Calculated values of band gaps across crystals that contain chlorine

For 9 crystals that contain chlorine, we calculated the band gaps with HSEsol, using the unnamed code, and the results are collected in the table below. All structures had previously been relaxed with r2SCAN, a different method from the one used for the properties. Unlike the other columns, the mean atomic mass comes from the formula rather than from the calculations.

<table>
<tr><th>crystal</th><th>structure</th><th>band gap (eV)</th><th>mean atomic mass (u)</th></tr>
<tr><td>CsTlSnCl6</td><td>F-43m</td><td>3.828</td><td>74.3</td></tr>
<tr><td>Cd2SbCl</td><td>R3m</td><td>0.000</td><td>95.5</td></tr>
<tr><td>Cs2SnCl6</td><td>Fm-3m</td><td>3.961</td><td>66.4</td></tr>
<tr><td>CsTl3Sn2Cl12</td><td>P-4m2</td><td>3.689</td><td>78.3</td></tr>
<tr><td>LaScBr4Cl2</td><td>Pm</td><td>3.571</td><td>71.8</td></tr>
<tr><td>Tl2SnCl6</td><td>Fm-3m</td><td>3.576</td><td>82.2</td></tr>
<tr><td>Cd2AsCl</td><td>R3m</td><td>0.000</td><td>83.8</td></tr>
<tr><td>Cs3TlSn2Cl12</td><td>P-4m2</td><td>3.890</td><td>70.3</td></tr>
<tr><td>Cd2BiCl</td><td>R3m</td><td>0.000</td><td>117.3</td></tr>
</table>

With an almost equal mean atomic mass, 82.2 u for Tl2SnCl6 and 83.8 u for Cd2AsCl, the two crystals still differ clearly in their band gap: 3.576 eV against 0.000 eV. Crystals with a higher mean atomic mass tend to have a smaller band gap.

Compare CsTl3Sn2Cl12 with LaScBr4Cl2. The mean atomic mass is higher for CsTl3Sn2Cl12 (78.3 u against 71.8 u), but the band gap of CsTl3Sn2Cl12 is larger (3.689 eV against 3.571 eV). For the 3 crystals that contain cadmium, the mean band gap comes to 0.000 eV, against 3.752 eV for all others.